## Point defects in crystals that contain carbon and their distance to the site's neighbours and change in volume per atom

The table below holds 9 point defects in crystals that contain carbon. Its columns give the distance to the site's neighbours and change in volume per atom. The values come from calculations with PET-MAD-S 1.6 in UPET 0.3.1.

```
crystal    crystal structure                      defect  mean distance to neighbours (Å)  change in volume (%)
Ti2TaAlC2           P6_3/mmc                    8.33% Mg                           2.2316                  0.78
NbWC2                  P-6m2  Se-doped, cell of 32 atoms                           2.4795                  4.34
Si8GeC7                   Pm                    14.3% As                           2.7538                 14.22
NbSiC2                    Pm                      10% Ta                           2.1556                 -0.09
ZrC                rock salt  Hf-doped, cell of 32 atoms                           2.3482                 -0.32
SiGe2C                  Pmm2   B-doped, cell of 32 atoms                           2.0788                  0.86
Si8Ge7C                 Amm2                    7.14% Sb                           2.5434                  1.57
SiC                      R3m  Al-doped, cell of 40 atoms                           1.9607                  0.83
HfNbAlC                P-3m1  Ge-doped, cell of 32 atoms                           3.0410                 -0.26
```

Si8GeC7 with 14.3% As has the largest change in volume per atom here, 14.22 %. Hf-doped ZrC has the smallest, -0.32 %. There is no clear tendency linking the distance to the site's neighbours to the change in volume per atom here. Among the crystals that contain germanium, 3 in all, the mean change in volume per atom is 5.55 %. Among the remaining ones it is 0.88 %.